For each of 7 crystals of space group R32, the following table gives the volume per atom and formation energy as calculated with r2SCAN in VASP.

```
crystal	volume per atom (Å³)	formation energy (eV/atom)
LaYAl2O6	10.5	-3.6643
CaAl2SnO6	10.0	-2.7847
RbZn2BH2O3	14.1	-1.4732
Sc2PbB2Se7	34.2	-0.7556
GaAg3O3	15.1	-0.5336
Mo3As2P	15.6	-0.4025
Ag3SBr	22.9	-0.2732
```

- Across the table, the volume per atom ranges from 10.0 Å³ for CaAl2SnO6 to 34.2 Å³ for Sc2PbB2Se7.
- There is a general tendency for the formation energy to be higher where the volume per atom is larger.
- One deviation concerns Sc2PbB2Se7 and Mo3As2P, where the volume per atom is larger for Sc2PbB2Se7 (34.2 Å³, compared with 15.6 Å³ for Mo3As2P) but the formation energy of Sc2PbB2Se7 (-0.7556 eV/atom) is lower than that of Mo3As2P (-0.4025 eV/atom).
- The 4 crystals that contain oxygen have a mean volume per atom of 12.4 Å³, compared with 24.2 Å³ for the rest.